Point defects in crystals that contain carbon: calculated density of states near the Fermi level, change in volume per atom and distance to the site's neighbours

Using r2SCAN in the unnamed code, we calculated the density of states near the Fermi level, change in volume per atom and distance to the site's neighbours of 11 point defects in crystals that contain carbon, which the table below summarizes.

```
crystal	crystal structure	defect	DOS within 0.4 eV of the Fermi level (states/eV per atom)	change in volume (%)	mean distance to neighbours (Å)
Nb2CN	R-3m	7.14% Ti	0.3	-0.8	2.1890
Ti8C5	R-3m	Mn-doped, cell of 26 atoms	0.5	-0.8	2.0645
TaW2C	R-3m	In-doped, cell of 28 atoms	0.5	0.1	2.9798
Nb5C2N3	Cm	Hf-doped, cell of 30 atoms	0.5	0.7	2.2804
ZrHf2CN2	P3m1	Bi-doped, cell of 24 atoms	0.2	3.3	2.4547
Hf2TiNbC4	C2/m	B-doped, cell of 32 atoms	0.2	0.6	2.2955
TaNbC2	R-3m	Si-doped, cell of 28 atoms	0.3	3.7	2.4336
Si6GeC	R3m	Ga-doped, cell of 32 atoms	0.1	-0.3	2.2983
Si3Ge2Sn2C3	R3m	Bi-doped, cell of 40 atoms	0.1	1.5	2.3394
ZrTaC2	R-3m	25% W	0.3	-1.1	2.2248
Hf5NbC6	P-3m1	W-doped, cell of 48 atoms	0.2	-0.4	2.2364
```

The change in volume per atom spans from −1.1 % for ZrTaC2 with 25% W to 3.7 % for Si-doped TaNbC2. Crystals with a larger change in volume per atom tend to have a larger distance to the site's neighbours as well. Compared with In-doped TaW2C, Bi-doped Si3Ge2Sn2C3 has a larger change in volume per atom (1.5 % against 0.1 %) but a smaller distance to the site's neighbours (2.3394 Å against 2.9798 Å), contrary to the trend.